Calculated minimum direct gap, electron affinity, surface energy and ionisation energy of films that contain gallium

The table lists the minimum direct gap, electron affinity, surface energy and ionisation energy of 12 films that contain gallium, calculated with PBEsol in VASP.

| crystal | crystal structure | film | minimum direct gap (eV) | electron affinity (eV) | surface energy (J/m²) | ionisation energy (eV) |
|---|---|---|---|---|---|---|
| VGaC2(11-20) | R3m | 9.8 Å | 0.70 | 3.949 | 1.98 | 4.52 |
| Ga2In2SbAs3(010) | Cm | 6.3 Å | 0.52 | 4.683 | 0.55 | 4.86 |
| Ga2CS(11-20) | R3m | 5.3 Å | 0.36 | 4.567 | 1.23 | 4.93 |
| GaIn4Sb3As2(11-20) | R3m | 4.4 Å | 1.42 | 3.758 | 0.39 | 4.93 |
| Al2GaAs3(100) | Imm2 | 6.0 Å | 0.64 | 5.051 | 0.82 | 5.26 |
| AlGaIn3P5(010) | Cm | 8.1 Å | 1.23 | 4.137 | 0.75 | 5.37 |
| GaTlAsP(11-20) | P3m1 | 4.1 Å | 1.67 | 3.826 | 0.34 | 5.44 |
| GaAlN2(010) | Cm | 4.7 Å | 1.65 | 3.881 | 2.24 | 5.53 |
| GaB2N3(100) | Imm2 | 5.4 Å | 2.62 | 3.567 | 1.79 | 5.91 |
| AlGa2N3(010) | Imm2 | 18.9 Å | 2.24 | 3.807 | 1.96 | 5.96 |
| LiGaS2(100) | Pmn2_1 | 13.3 Å | 2.36 | 3.822 | 0.38 | 6.04 |
| GaAuO3(010) | Cc | 6.3 Å | 1.63 | 5.024 | 0.63 | 6.54 |

GaB2N3(100) shows the largest minimum direct gap, 2.62 eV. At the other end, Ga2CS(11-20) has the smallest minimum direct gap, 0.36 eV. A larger minimum direct gap generally goes with a higher ionisation energy, although not in every case.

A departure from this pattern appears for GaB2N3(100) and GaAuO3(010). The minimum direct gap is larger for GaB2N3(100) (2.62 eV) than for GaAuO3(010) (1.63 eV), yet the ionisation energy is lower for GaB2N3(100) (5.91 eV) than for GaAuO3(010) (6.54 eV). The same kind of deviation occurs for VGaC2(11-20) and Ga2CS(11-20). VGaC2(11-20) shows the larger minimum direct gap of the two, 0.70 eV compared with 0.36 eV. Its ionisation energy is still lower than that of Ga2CS(11-20), 4.52 eV compared with 4.93 eV. Averaged over the 3 crystals that contain nitrogen, the minimum direct gap is 2.17 eV, against 1.17 eV for the rest.